Table of formation energies for crystals of space group Pm that contain carbon

This table covers formation energies for 11 crystals of space group Pm that contain carbon. The numbers come from calculations. They were run in GPAW with PBEsol. The atomic mass values are not results of the calculations. They follow from the composition in the formula.

```
crystal      formation energy (eV/atom)  mean atomic mass (u)
ZnHgSi2B4C2                        0.43                  38.9
Ta2NbMoC3                         −0.48                  83.8
Ta4NbMo3C6                        −0.44                  84.0
Si2Pb3C3                           0.84                  89.2
HfTa2W2MoC6                       −0.34                  89.7
Si3Ge8Sn6C3                        0.43                  70.7
Si5C3                              0.16                  22.1
GePb6C                             0.44                 166.0
Si2Ge3C3                           0.42                  38.8
Si5Ge4Pb3C4                        0.45                  68.8
Si2Sn3C3                           0.58                  56.0
```

Si2Pb3C3 has the highest formation energy in the table, at 0.84 eV/atom. Ta2NbMoC3 has the lowest, at −0.48 eV/atom. There is no clear trend between the mean atomic mass and the formation energy. High and low values are mixed.

One element moves down its group in Si2Ge3C3 0.42 eV/atom, Si2Sn3C3 0.58 eV/atom, Si2Pb3C3 0.84 eV/atom. Each step raises the formation energy. Group the crystals by whether they contain molybdenum. The 3 that do average −0.42 eV/atom in formation energy. The others average 0.47 eV/atom. Si2Pb3C3 and HfTa2W2MoC6 are close in mean atomic mass, with 89.2 u and 89.7 u. They differ clearly in formation energy. The values are 0.84 eV/atom and −0.34 eV/atom.